The table lists the density, band gap and mean nearest-neighbour distance of 12 crystals that contain niobium, as calculated with HSE06 in VASP.

| crystal | structure | density (g/cm³) | band gap (eV) | mean nearest-neighbour distance (Å) |
|---|---|---|---|---|
| NbPt | CsCl type | 14.31 | 0.00 | 2.790 |
| TaNbAs2 | Imm2 | 10.26 | 0.00 | 2.599 |
| Nb6AlPb | Pm-3 | 9.14 | 0.00 | 2.600 |
| NbN | WC type | 8.35 | 0.00 | 2.215 |
| NbGaO4 | P2/c | 5.94 | 4.76 | 1.913 |
| NbAg3Te3Se | R3m | 5.50 | 1.71 | 2.607 |
| KNbO3 | cubic perovskite | 4.74 | 2.87 | 2.155 |
| KNbSe3 | cubic perovskite | 4.69 | 0.00 | 2.747 |
| LiNbO3 | R3c | 4.67 | 5.12 | 1.906 |
| NbCu3S4 | I-42m | 4.48 | 1.29 | 2.304 |
| Nb2MoO8 | Cmm2 | 4.47 | 2.64 | 1.826 |
| Li3NbO4 | I-43m | 4.01 | 5.65 | 1.969 |

In general, the band gap is smaller where the mean nearest-neighbour distance is larger. This does not hold for every pair. NbAg3Te3Se has a larger mean nearest-neighbour distance than NbN (2.607 Å against 2.215 Å), but a larger band gap (1.71 eV against 0.00 eV).